For 12 crystals that contain gallium we calculated the maximum zone-centre phonon frequency without LO shift and band gap with HSE06 in the unnamed plane-wave code, and the table collects the results. The mean atomic mass is not a calculated result. It follows directly from the formula.

<table>
<tr><th>crystal</th><th>max. phonon at Γ, no LO shift (cm⁻¹)</th><th>band gap (eV)</th><th>mean atomic mass (u)</th></tr>
<tr><td>SrGa2Au3 (P6/mmm)</td><td>180</td><td>0.00</td><td>136.33</td></tr>
<tr><td>BaMgGa3 (I-4m2)</td><td>228</td><td>0.00</td><td>74.16</td></tr>
<tr><td>Sr3GaO (Pm-3m)</td><td>236</td><td>0.00</td><td>69.72</td></tr>
<tr><td>ZrGa2 (Cmcm)</td><td>253</td><td>0.00</td><td>76.89</td></tr>
<tr><td>VGa (Cmcm)</td><td>324</td><td>0.00</td><td>60.33</td></tr>
<tr><td>GaCuS2 (I-42d)</td><td>364</td><td>2.15</td><td>49.35</td></tr>
<tr><td>LiGaS2 (I-42d)</td><td>375</td><td>4.20</td><td>35.20</td></tr>
<tr><td>AlGaIn2Se4 (I-42m)</td><td>377</td><td>0.25</td><td>80.28</td></tr>
<tr><td>Ga3PN2 (Cmc2_1)</td><td>629</td><td>2.90</td><td>44.69</td></tr>
<tr><td>GaAgO2 (R-3m)</td><td>675</td><td>2.03</td><td>52.40</td></tr>
<tr><td>ZnGa2O4 (spinel)</td><td>716</td><td>4.38</td><td>38.40</td></tr>
<tr><td>GaCuO2 (R-3m)</td><td>730</td><td>2.42</td><td>41.32</td></tr>
</table>

Roughly speaking, the crystals that have the higher maximum zone-centre phonon frequency without LO shift are also the ones with the larger band gap, though there are exceptions. Not every pair fits. For GaAgO2 the maximum zone-centre phonon frequency without LO shift is 675 cm⁻¹ and for LiGaS2 it is 375 cm⁻¹, so GaAgO2 is ahead there. Its band gap, however, is smaller: 2.03 eV for GaAgO2, 4.20 eV for LiGaS2. A quick split helps here: the 4 crystals that contain oxygen come to 589 cm⁻¹ in mean maximum zone-centre phonon frequency without LO shift, the others to 341 cm⁻¹. If you scan the maximum zone-centre phonon frequency without LO shift column, the top value belongs to GaCuO2 with 730 cm⁻¹ and the bottom value to SrGa2Au3 with 180 cm⁻¹. ZnGa2O4 (716 cm⁻¹) and GaCuO2 (730 cm⁻¹) are close in maximum zone-centre phonon frequency without LO shift. In band gap they are clearly apart, at 4.38 eV and 2.42 eV.